This table covers density and effective hole mass for 6 crystals of two elements. The numbers come from calculations. They were run in SIESTA 5.4.2 with BLYP.

\begin{tabular}{lrrr}
\hline
crystal & structure & density (g/cm³) & hole mass (mₑ) \\
\hline
SiC & wurtzite & 3.03 & 0.658 \\
SiO2 & Fddd & 2.32 & 2.463 \\
AlN & wurtzite & 3.11 & 0.628 \\
Nb2O5 & Pmmn & 4.27 & 2.232 \\
Ta2O5 & Pmmn & 7.25 & 2.250 \\
Nb2O5 & Pbam & 3.48 & 5.091 \\
\hline
\end{tabular}

In this set, the effective hole mass does not follow the density in any clear way. The top value of the density belongs to Ta2O5: 7.25 g/cm³. The bottom value belongs to SiO2: 2.32 g/cm³.